For 9 point defects in crystals that contain scandium, the distance to the site's neighbours, change in volume per atom and maximum gap near the Fermi level given below were computed with the unnamed code at the PBEsol level.

```
crystal     crystal structure                      defect  mean distance to neighbours (Å)  change in volume (%)  max. gap near the Fermi level (eV)
Sc2AlGaO6                  Cm                      25% Mg                           1.9748                -0.951                                2.94
ScGaN2                   R-3m                    14.3% Ca                           2.3124                 1.779                                1.57
Sc2GaN3                Cmc2_1  Mg-doped, cell of 36 atoms                           2.1919                -0.339                                1.22
ScIn3S6                    R3  Sb-doped, cell of 30 atoms                           2.8827                 2.580                                0.32
Sc5InN6                  C2/m   C-doped, cell of 24 atoms                           2.2667                 0.900                                0.36
Sc3Ga2InN6                 Cm  Pb-doped, cell of 48 atoms                           2.3736                 1.294                                1.01
SrSc2O4                  Cmcm   Y-doped, cell of 42 atoms                           2.3540                -1.375                                2.63
ScAl2N3                P6_3mc                     4.17% C                           2.0388                 0.551                                2.04
ScAl2InN4                 I-4  Zr-doped, cell of 32 atoms                           2.0832                 1.140                                2.42
```

With some exceptions, the crystals with a larger maximum gap near the Fermi level show a smaller change in volume per atom. One departure from the trend concerns ScGaN2 with 14.3% Ca and C-doped Sc5InN6: the maximum gap near the Fermi level of ScGaN2 with 14.3% Ca is larger (1.57 eV versus 0.36 eV), yet its change in volume per atom (1.779 %) is larger than that of C-doped Sc5InN6 (0.900 %).

Crystals that contain indium, 4 in number, show a mean change in volume per atom of 1.478 %, whereas the others show a mean of -0.067 %. Of all entries, Sb-doped ScIn3S6 shows the largest change in volume per atom, 2.580 %, whereas the change in volume per atom of Y-doped SrSc2O4, -1.375 %, is the smallest.